### Computed band gap, mean nearest-neighbour distance and effective hole mass of selected crystals that contain aluminium

For 13 crystals that contain aluminium, the band gap, mean nearest-neighbour distance and effective hole mass given here were calculated with PBE, using VASP. The mean atomic mass in the table is not a result of the calculations but follows directly from the chemical formula.

| crystal | structure | mean atomic mass (u) | band gap (eV) | mean nearest-neighbour distance (Å) | hole mass (mₑ) |
|---|---|---|---|---|---|
| Al5AsP3N | Cm | 31.68 | 0.31 | 2.2105 | 0.4 |
| Al2Ga3Sb2As2P | Cm | 68.75 | 0.33 | 2.4939 | 0.3 |
| AlGa2P2N | Cm | 40.40 | 0.37 | 2.0973 | 0.5 |
| Al3GaB2AsP5 | Cm | 33.51 | 0.76 | 2.1622 | 0.3 |
| AlGaIn2P4 | R3m | 56.28 | 0.82 | 2.4303 | 0.2 |
| Al5Sb3As2 | I-4m2 | 65.00 | 1.06 | 2.5999 | 0.2 |
| Sc2AlGaN4 | Pmm2 | 30.33 | 1.38 | 2.0047 | 0.5 |
| YScAlInN4 | Pmm2 | 41.46 | 1.39 | 2.2053 | 0.6 |
| YAl2InO6 | R32 | 35.37 | 2.23 | 1.9645 | 0.8 |
| Al2GaN3 | Immm | 27.62 | 2.49 | 2.0428 | 0.7 |
| TaAlO4 | I4_1md | 45.32 | 2.62 | 1.9195 | 1.9 |
| ScAl3O6 | Cm | 22.19 | 4.31 | 1.8775 | 2.4 |
| MgAl2O4 | R3m | 20.32 | 4.40 | 1.8802 | 2.0 |

Averaged over the 4 crystals that contain oxygen, the effective hole mass is 1.8 mₑ. For the others it is 0.4 mₑ. Taken as a whole, the data suggest that a larger effective hole mass is usually accompanied by a smaller mean nearest-neighbour distance. The tendency does not hold for Al5AsP3N and Al3GaB2AsP5. With an effective hole mass of 0.4 mₑ, Al5AsP3N exceeds Al3GaB2AsP5 (0.3 mₑ) in this respect, but its mean nearest-neighbour distance of 2.2105 Å is larger than that of Al3GaB2AsP5, which is 2.1622 Å. It should be kept in mind that calculations of this type say nothing about whether all of these crystals can be made. Some exist only on paper.